The table below gives the product of resistivity and mean free path, minimum optical phonon frequency, longitudinal speed of sound and elastic constant C11 of 13 crystals of space group P3m1, calculated with PBEsol in the unnamed plane-wave code.

\begin{tabular}{lrrrr}
\hline
crystal & resistivity × mean free path (×10⁻¹⁶ Ω m²) & min. optical phonon at Γ (cm⁻¹) & longitudinal speed of sound (km/s) & C11 (GPa) \\
\hline
V2WCN2 & 28.974 & 188.08 & 8.53 & 677.52 \\
Ta2WCN2 & 64.349 & 130.49 & 6.83 & 675.43 \\
Nb2WCN2 & 38.209 & 155.36 & 7.88 & 625.80 \\
HfVWC3 & 10.907 & 101.42 & 6.91 & 555.10 \\
Zr2TaC2N & 11.378 & 105.95 & 7.42 & 506.82 \\
MoSi2C3 & 27.967 & 119.54 & 9.13 & 426.72 \\
AlWMoC & 11.240 & 161.00 & 6.23 & 365.08 \\
TaWSiC & 11.805 & 134.52 & 5.71 & 359.88 \\
AlNiCu & 8.651 & 111.67 & 5.80 & 232.63 \\
ZrNbSi & 12.441 & 168.31 & 5.28 & 176.53 \\
NiAuSnSb & 11.356 & 78.15 & 3.89 & 156.66 \\
GaCuAg & 7.985 & 70.80 & 4.08 & 150.97 \\
Al2CuAg & 11.135 & 74.73 & 4.88 & 146.84 \\
\hline
\end{tabular}

In terms of product of resistivity and mean free path, Ta2WCN2 (64.349 ×10⁻¹⁶ Ω m²) and GaCuAg (7.985 ×10⁻¹⁶ Ω m²) mark the two ends of the range. Taken as a whole, the table suggests that a higher minimum optical phonon frequency usually accompanies a larger product of resistivity and mean free path.

An exception is Ta2WCN2 compared with ZrNbSi: although the product of resistivity and mean free path of Ta2WCN2 is larger (64.349 ×10⁻¹⁶ Ω m² against 12.441 ×10⁻¹⁶ Ω m²), its minimum optical phonon frequency is lower (130.49 cm⁻¹ against 168.31 cm⁻¹). Another exception is found in MoSi2C3 and AlWMoC. Although MoSi2C3 has the larger product of resistivity and mean free path, at 27.967 ×10⁻¹⁶ Ω m² compared with 11.240 ×10⁻¹⁶ Ω m², its minimum optical phonon frequency is lower, being 119.54 cm⁻¹ against 161.00 cm⁻¹ for AlWMoC. The 4 crystals that contain nitrogen have a mean product of resistivity and mean free path of 35.727 ×10⁻¹⁶ Ω m², against 12.610 ×10⁻¹⁶ Ω m² for the rest. Whether every one of these crystals can actually be made is not something these calculations show. Some are known only on paper.